# Results for crystals of space group Pmmm: density and lattice parameter a

We start with 7 crystals of space group Pmmm. Their density and lattice parameter a were calculated with SevenNet-l3i5+D3(BJ) in SevenNet, and the table shows the results. The column with the mean atomic mass follows from the formula alone, not from the calculations.

| crystal | density (g/cm³) | a (Å) | mean atomic mass (u) |
|---|---|---|---|
| BaSrZrHfO6 | 6.73 | 4.174 | 59 |
| RbHf2AlSO5 | 5.94 | 4.608 | 58 |
| SrCaTiMnO6 | 4.77 | 3.870 | 33 |
| Mg3HgF8 | 4.62 | 3.165 | 35 |
| KZr2AlO6 | 3.90 | 3.979 | 34 |
| Mg3CdF8 | 3.78 | 3.174 | 28 |
| Mg3ZnF8 | 3.56 | 3.100 | 24 |

The lattice parameter a follows the density fairly well here. In most pairs of crystals, the one with the higher density also has the larger lattice parameter a. Look at BaSrZrHfO6 and RbHf2AlSO5 to see that the rule is not strict: BaSrZrHfO6 has a higher density (6.73 g/cm³ against 5.94 g/cm³), but a smaller lattice parameter a (4.174 Å against 4.608 Å). It helps to split the table in two. Of the crystals, 4 contain oxygen, and their mean lattice parameter a is 4.158 Å, whereas the other crystals have a mean of 3.146 Å.